A table of density of states near the Fermi level, volume per atom and density for crystals of space group I4/mmm

In this example we consider 13 crystals of space group I4/mmm. For each of them the density of states near the Fermi level, volume per atom and density were calculated at the PBEsol level using VASP 6.6.1, and the results are collected in the following table.

```
crystal       DOS within 0.2 eV of the Fermi level (states/eV per atom)  volume per atom (Å³)  density (g/cm³)
Sc2CuO4                                                           0.089                10.493             4.92
CuPd3                                                             1.263                13.832            11.49
Ga4Ni                                                             0.415                16.442             6.82
CsSc2P2                                                           0.650                29.484             3.21
TiGa5Fe2                                                          0.891                13.597             7.76
TaV4C5                                                            0.535                 9.299             7.94
TaV2N3                                                            0.719                 9.320             9.65
Ba2Fe2H2Se2O                                                      0.419                17.971             5.77
Ta3Pd2                                                            0.685                16.391            15.31
LuFe2Pb2                                                          0.697                20.363            11.43
GdCr2Ge2                                                          0.957                16.370             8.25
Cd3Te2S                                                           0.246                24.916             6.94
CeRu2Si2                                                          1.127                16.563             7.99
```

Broadly speaking, the density of states near the Fermi level increases with the density in this set, so that a higher density generally means a higher density of states near the Fermi level. The tendency does not hold for every pair. Compare Ta3Pd2 and CeRu2Si2: Ta3Pd2 has the higher density (15.31 g/cm³ against 7.99 g/cm³), while its density of states near the Fermi level is lower (0.685 states/eV per atom against 1.127 states/eV per atom). The crystals CuPd3 and LuFe2Pb2 agree closely in density (11.49 g/cm³ against 11.43 g/cm³) but differ markedly in density of states near the Fermi level (1.263 states/eV per atom against 0.697 states/eV per atom).